### Bulk modulus, longitudinal speed of sound and transverse speed of sound of crystals of space group P-4m2

Calculated bulk modulus, longitudinal speed of sound and transverse speed of sound for 19 crystals of space group P-4m2 (MACE-MPA-0, MACE).

<table>
<tr><th>crystal</th><th>bulk modulus (GPa)</th><th>longitudinal speed of sound (km/s)</th><th>transverse speed of sound (km/s)</th></tr>
<tr><td>Cs2K3AgTeO2</td><td>21</td><td>3.147</td><td>1.7</td></tr>
<tr><td>Li2VSe2</td><td>28</td><td>3.587</td><td>1.9</td></tr>
<tr><td>MgZn2CdTe4</td><td>39</td><td>3.466</td><td>1.8</td></tr>
<tr><td>AlIn2TlSb4</td><td>42</td><td>3.365</td><td>1.7</td></tr>
<tr><td>ZnCoTe2</td><td>42</td><td>3.439</td><td>1.9</td></tr>
<tr><td>Cd2SeS</td><td>44</td><td>3.550</td><td>1.6</td></tr>
<tr><td>GaInSb2</td><td>45</td><td>3.678</td><td>2.0</td></tr>
<tr><td>CdSnAs2</td><td>46</td><td>3.428</td><td>1.5</td></tr>
<tr><td>GaInAs2</td><td>56</td><td>4.131</td><td>2.2</td></tr>
<tr><td>In2Au2SnSb</td><td>60</td><td>2.780</td><td>1.0</td></tr>
<tr><td>ZnGeP2</td><td>70</td><td>5.299</td><td>2.8</td></tr>
<tr><td>Si3Ge</td><td>80</td><td>6.750</td><td>3.8</td></tr>
<tr><td>MgZnCd2O4</td><td>102</td><td>5.084</td><td>2.3</td></tr>
<tr><td>MgCuO2</td><td>120</td><td>6.039</td><td>2.8</td></tr>
<tr><td>Y2AlInN4</td><td>127</td><td>6.167</td><td>3.2</td></tr>
<tr><td>Mn4FeCoGe2</td><td>138</td><td>5.383</td><td>3.1</td></tr>
<tr><td>Mn2Ni3Cu3</td><td>152</td><td>5.480</td><td>2.9</td></tr>
<tr><td>GeC3</td><td>207</td><td>8.987</td><td>5.5</td></tr>
<tr><td>Nb2Co3Ir3</td><td>287</td><td>5.722</td><td>3.0</td></tr>
</table>

Range of bulk modulus: from 21 GPa for Cs2K3AgTeO2 up to 287 GPa for Nb2Co3Ir3. Most crystals with a higher bulk modulus have a higher longitudinal speed of sound too, but the trend is not strict. Compare In2Au2SnSb with Li2VSe2: In2Au2SnSb has the higher bulk modulus (60 GPa against 28 GPa) but the lower longitudinal speed of sound (2.780 km/s against 3.587 km/s).